**Computed band gaps for a set of crystals that contain calcium**

This table gives calculated band gaps for 18 crystals that contain calcium. The method is WC, and the program is GPAW 26.7.0. Before these calculations, all structures were relaxed with a different method, PBEsol. Unlike the other columns, the mean atomic mass comes from the chemical formula, not from the calculations.

```
crystal             mean atomic mass (u)  band gap (eV)
CaTa2O6 (P-31m)                       55          4.167
Ca3Ag3AsP2 (P-6)                      65          0.000
CaAlCd (P-62m)                        60          0.000
CaTi2PbO6 (P4/mmm)                    44          1.474
CaZrAl2O6 (R32)                       28          3.711
CaMnSn (P4/nmm)                       71          0.000
CaMnPb (P4/nmm)                      101          0.000
CaBe2Sb2 (P-3m1)                      60          0.204
CaTiO2F2 (R3m)                        26          2.812
CaBe2As2 (P-3m1)                      42          0.568
CaHgH3 (R3c)                          49          0.000
CaCu5 (P6/mmm)                        60          0.000
Ca2TaGaO6 (I4/m)                      43          4.305
Ca2TiMnO6 (P4/mmm)                    28          0.262
CaBe2P2 (P-3m1)                       24          0.645
CaPb (P4/mmm)                        124          0.000
SrCaF4 (Fd-3m)                        34          6.921
Ca2Si2As3Br3 (Cm)                     60          0.000
```

The band gap and the mean atomic mass tend to move in opposite directions: a larger band gap usually comes with a lower mean atomic mass. The tendency does not hold for CaTa2O6 and Ca2TiMnO6. The band gap of CaTa2O6 is larger (4.167 eV against 0.262 eV), but its mean atomic mass is higher (55 u against 28 u).

Some of the crystals listed exist only on paper. The calculations do not tell which of them can be made.